In the following table you will find 18 point defects in crystals that contain silicon together with their change in volume per atom and density of states near the Fermi level. All of these numbers were calculated with PBEsol in the unnamed plane-wave code.

```
crystal     crystal structure                      defect  change in volume (%)  DOS within 0.4 eV of the Fermi level (states/eV per atom)
SiGeSn                   P3m1  Tl-doped, cell of 24 atoms                  0.02                                                      0.147
ZnSiSb2                   R3m  Al-doped, cell of 52 atoms                  0.19                                                      0.217
CoSi2                fluorite  Fe-doped, cell of 24 atoms                  0.20                                                      0.408
HfTi3Si8                 C222  As-doped, cell of 36 atoms                  0.38                                                      0.340
TiSi2                    Fddd  Ge-doped, cell of 36 atoms                  0.51                                                      0.370
Y5Si3                P6_3/mcm  Ga-doped, cell of 32 atoms                  0.57                                                      0.701
Nb3Si                   Pm-3n  Hf-doped, cell of 32 atoms                  0.68                                                      1.070
Si4GeC3                    Pm                     8.33% B                  0.90                                                      0.094
Pd2Si                    Pnma  Au-doped, cell of 24 atoms                  1.03                                                      0.172
ThSi2                I4_1/amd                      25% La                  1.06                                                      0.653
NiPdSiGe                 P2_1  Pt-doped, cell of 32 atoms                  1.53                                                      0.333
ZrTi3Si8                 Amm2                    12.5% Ge                  1.56                                                      0.291
W3Si5Ge                  Fmm2  In-doped, cell of 27 atoms                  2.42                                                      0.191
WSi2                   I4/mmm  Ca-doped, cell of 27 atoms                  3.18                                                      0.204
CoSi                CsCl type                    12.5% Zn                  3.28                                                      0.760
TaSi4C5                   R3m                       20% B                  4.10                                                      0.282
PtSi                     Pnma  Bi-doped, cell of 32 atoms                  4.34                                                      0.317
TiNb2MoSi8               C222                    12.5% Bi                  8.55                                                      0.405
```

The change in volume per atom ranges from 0.02 % for Tl-doped SiGeSn to 8.55 % for TiNb2MoSi8 with 12.5% Bi. The change in volume per atom and the density of states near the Fermi level do not appear to be related in any clear way here.